This table holds calculated mean nearest-neighbour distance, formation energy and density for 8 crystals of space group P-6m2. The calculations used PBEsol as implemented in VASP. Unlike the other columns, the mean atomic mass follows directly from the formula.

| crystal | mean nearest-neighbour distance (Å) | mean atomic mass (u) | formation energy (eV/atom) | density (g/cm³) |
|---|---|---|---|---|
| BaZnGeSb2 | 2.86 | 103.8 | −0.27 | 5.29 |
| ZrTa8AlC6 | 2.28 | 102.4 | −0.60 | 13.04 |
| AlCu2Sn | 2.48 | 68.2 | −0.05 | 6.83 |
| Zn3AsP | 2.37 | 60.4 | −0.08 | 5.15 |
| Sc2CoSiAs4 | 2.47 | 59.6 | −0.07 | 4.37 |
| Nb6AlSiC4 | 2.28 | 55.0 | −0.64 | 7.06 |
| K6SeC | 3.14 | 40.7 | 0.27 | 1.96 |
| KCdHCO3 | 1.66 | 30.4 | −1.25 | 3.80 |

In most cases, the formation energy is higher where the mean nearest-neighbour distance is larger. One case against the trend: for BaZnGeSb2 the mean nearest-neighbour distance is 2.86 Å and the formation energy is −0.27 eV/atom, for Sc2CoSiAs4 the mean nearest-neighbour distance is 2.47 Å and the formation energy is −0.07 eV/atom. The larger mean nearest-neighbour distance here comes with the lower formation energy.